## Calculated change in volume per atom, distance to the site's neighbours and substitution energy of tin-doped crystals

Calculated values of change in volume per atom, distance to the site's neighbours and substitution energy for 12 tin-doped crystals follow. Method: PET-MAD-S 1.6+D3(BJ). Program: UPET.

| crystal | crystal structure | defect | change in volume (%) | mean distance to neighbours (Å) | substitution energy (eV) |
|---|---|---|---|---|---|
| ZnTe | wurtzite | Sn-doped, cell of 36 atoms | 2.542 | 2.92 | 1.8 |
| Sc2Ga3InN6 | Pm | Sn-doped, cell of 24 atoms | 2.431 | 2.19 | 0.7 |
| ZnGeP2 | I-42d | Sn-doped, cell of 32 atoms | 2.353 | 2.54 | 1.8 |
| GaBP2 | R3m | Sn-doped, cell of 28 atoms | 1.852 | 2.41 | 1.5 |
| Al5As3P2 | R3m | Sn-doped, cell of 30 atoms | 1.832 | 2.57 | 3.0 |
| Ga5AsP4 | Cm | Sn-doped, cell of 30 atoms | 1.742 | 2.50 | 1.1 |
| AlInAs2 | P-4m2 | Sn-doped, cell of 32 atoms | 1.646 | 2.62 | 1.0 |
| GaAlAs2 | Pmn2_1 | Sn-doped, cell of 32 atoms | 1.616 | 2.59 | 0.8 |
| ScAl3C3 | P6_3/mmc | Sn-doped, cell of 56 atoms | 1.195 | 2.16 | 2.2 |
| Sc3AlN4 | I4/mmm | Sn-doped, cell of 32 atoms | 0.563 | 2.22 | 5.0 |
| WSe2 | P6_3/mmc | Sn-doped, cell of 24 atoms | 0.315 | 2.88 | 2.7 |
| InAlSb2 | P-4m2 | Sn-doped, cell of 32 atoms | 0.126 | 2.70 | 1.0 |

Sn-doped Sc3AlN4 has the highest substitution energy in the table (5.0 eV), and Sn-doped Sc2Ga3InN6 has the lowest substitution energy (0.7 eV). The change in volume per atom and the substitution energy show no consistent connection here. The defects considered are neutral, and atoms are exchanged with the pure elements.